**Crystals of 5 elements: mean nearest-neighbour distance and formation energy**

We calculated the mean nearest-neighbour distance and formation energy of 8 crystals of 5 elements. The method was RPBE, and the program was SIESTA 5.4.2. Unlike the other columns, the mean atomic mass is not computed. It is fixed by the composition.

| crystal | structure | mean nearest-neighbour distance (Å) | mean atomic mass (u) | formation energy (eV/atom) |
|---|---|---|---|---|
| LiZrHfBiO6 | I-4 | 2.18 | 58 | −2.4546 |
| Cd3Pb3Te3Se2S | Cm | 2.99 | 128 | −0.4385 |
| CsScWMoO8 | P3m1 | 1.96 | 49 | −2.4758 |
| ZnCd3Hg2Se5S | P3m1 | 2.67 | 103 | −0.5345 |
| ZnCd3Sn2Se5S | P3m1 | 2.72 | 89 | −0.5008 |
| LiLaZrHfO6 | I-4 | 2.18 | 51 | −3.0891 |
| LiScZrHfO6 | I-4 | 2.15 | 42 | −2.9562 |
| KNaNbSbO6 | F-43m | 2.18 | 37 | −1.8504 |

The formation energy of Cd3Pb3Te3Se2S is the highest in this set, at −0.4385 eV/atom. At the other end, LiLaZrHfO6 has a formation energy of −3.0891 eV/atom. The mean nearest-neighbour distance generally increases with the formation energy. This holds for most, though not necessarily all, of the crystals. CsScWMoO8 and LiLaZrHfO6 run against this trend. CsScWMoO8 has the higher formation energy (−2.4758 eV/atom against −3.0891 eV/atom). Yet its mean nearest-neighbour distance is smaller, at 1.96 Å against 2.18 Å. 3 crystals in the table contain selenium. Their mean formation energy is −0.4913 eV/atom. The remaining crystals average −2.5652 eV/atom.